Films with (11-20) faces, electron affinity, ionisation energy and minimum direct gap

This entry collects 10 films with (11-20) faces. For each one I list the electron affinity, ionisation energy and minimum direct gap, calculated in GPAW at the WC level. The structures are not relaxed at this level. I took them from a PBEsol relaxation done beforehand.

```
crystal         crystal structure   film  electron affinity (eV)  ionisation energy (eV)  minimum direct gap (eV)
KBrO3(11-20)                  R3m  5.9 Å                   2.133                   6.638                    4.533
BaCaS2(11-20)                R-3m  6.3 Å                   2.265                   3.670                    1.405
LiGaO2(11-20)                R-3m  4.4 Å                   3.429                   5.469                    2.100
GaInSb2(11-20)               P3m1  8.9 Å                   3.704                   4.673                    1.178
Al2GaP3(11-20)               P3m1  3.9 Å                   3.843                   5.905                    2.185
NaBiS2(11-20)                R-3m  6.0 Å                   3.998                   4.493                    0.495
MgCdSe2(11-20)                R3m  8.5 Å                   4.064                   6.020                    1.956
GaBSb2(11-20)                 R3m  8.0 Å                   4.211                   4.580                    0.725
BiSb(11-20)                   R3m  6.7 Å                   4.347                   4.535                    0.340
AlSb(11-20)              wurtzite  6.5 Å                   4.403                   4.923                    0.868
```

- AlSb(11-20) has the largest electron affinity in the table (4.403 eV), and KBrO3(11-20) has the smallest electron affinity (2.133 eV).
- On the whole the electron affinity falls as the minimum direct gap rises, with some exceptions.
- I note Al2GaP3(11-20) as an exception. Against BaCaS2(11-20), it has the larger minimum direct gap (2.185 eV against 1.405 eV), while its electron affinity is larger (3.843 eV against 2.265 eV).